**Calculated gap between filled and empty levels and maximum atomic spin moment of point defects in crystals that contain silicon**

All values in the table were calculated with r2SCAN+rVV10 in the unnamed plane-wave code and give the gap between filled and empty levels and maximum atomic spin moment of 9 point defects in crystals that contain silicon. Before the calculations, each structure was relaxed with PBEsol.

```
crystal       crystal structure                                      defect  gap between filled and empty levels (eV)  max. spin moment of an atom (μB)
Si2GeSnO8                    C2                  Fe-doped, cell of 48 atoms                                      1.02                              2.95
Ge2SiN4                      Pm  Si vacancy (site 2 of 2), cell of 41 atoms                                      0.00                              0.77
SiGeO4                       C2                   N-doped, cell of 36 atoms                                      1.72                              0.54
SiGeSnN4                     Cm  Ge vacancy (6-fold site), cell of 27 atoms                                      0.00                              0.50
Mg4Si2GeSnN8                 P1  Mg vacancy (site 2 of 4), cell of 31 atoms                                      0.00                              0.39
Sc2Si2O7                   C2/m         Sc-on-Si antisite, cell of 33 atoms                                      0.06                              0.34
LuScSi2O7                    C2                   P-doped, cell of 33 atoms                                      1.43                              0.32
ZnSi2SnO7                    C2                  Sb-doped, cell of 33 atoms                                      0.02                              0.16
SiO2                     P6_322                  Al-doped, cell of 36 atoms                                      0.00                              0.14
```

The data show no clear connection between the maximum atomic spin moment and the gap between filled and empty levels. Crystals that contain oxygen (6 in the table) average 0.71 eV in gap between filled and empty levels, the others 0.00 eV.